**Calculated mean nearest-neighbour distance and band gap for crystals of space group P4_2/mnm**

The mean nearest-neighbour distance and band gap of 6 crystals of space group P4_2/mnm follow. They were calculated with the unnamed plane-wave code, using r2SCAN+rVV10. The mass column needs no calculation. The formula fixes it.

```
crystal  mean atomic mass (u)  mean nearest-neighbour distance (Å)  band gap (eV)
BeO                        13                               1.6121            8.1
CO2                        15                               1.1606            7.2
HfO2                       70                               2.0809            4.5
ZnO                        41                               1.9322            1.2
CdO                        64                               2.1522            0.1
V8N                        47                               2.1914            0.0
```

The mean nearest-neighbour distance and the band gap tend to move in opposite directions. A larger mean nearest-neighbour distance usually comes with a smaller band gap. Compare BeO and CO2. The mean nearest-neighbour distance of BeO is larger: 1.6121 Å against 1.1606 Å. But its band gap is larger: 8.1 eV against 7.2 eV. BeO has the largest band gap in the table, 8.1 eV. V8N has the smallest band gap, 0.0 eV.